**A table of crystals of three elements with estimated Vickers hardness, Poisson's ratio and Debye temperature**

So we have 8 crystals of three elements. For each, the table shows the estimated Vickers hardness, Poisson's ratio and Debye temperature, calculated with SevenNet-l3i5. The code was SevenNet 0.13.0.

```
crystal   structure  estimated Vickers hardness (GPa)  Poisson's ratio  elastic Debye temperature (K)
GeSn2N4      P2_1/m                               6.1            0.351                          361.4
SiGe3Sn2         Cm                               3.3            0.331                          234.0
GaIn3N4       P-43m                               8.5            0.320                          397.4
Si3Sn4C        P3m1                               3.8            0.308                          261.0
AlB2P3         Imm2                              10.7            0.299                          692.1
Si5Ge6Sn         Cm                               5.0            0.294                          330.1
Ga3InN4       P-43m                              11.6            0.293                          500.9
Si4GeC5         R3m                              18.7            0.247                          857.1
```

Now compare the estimated Vickers hardness with the Debye temperature. A higher estimated Vickers hardness mostly comes with a higher Debye temperature. The trend isn't perfect. Compare Ga3InN4 with AlB2P3. Estimated Vickers hardness: 11.6 GPa and 10.7 GPa. Debye temperature: 500.9 K and 692.1 K. So Ga3InN4 has the higher estimated Vickers hardness, but its Debye temperature is lower. The Debye temperature runs from 234.0 K for SiGe3Sn2 up to 857.1 K for Si4GeC5.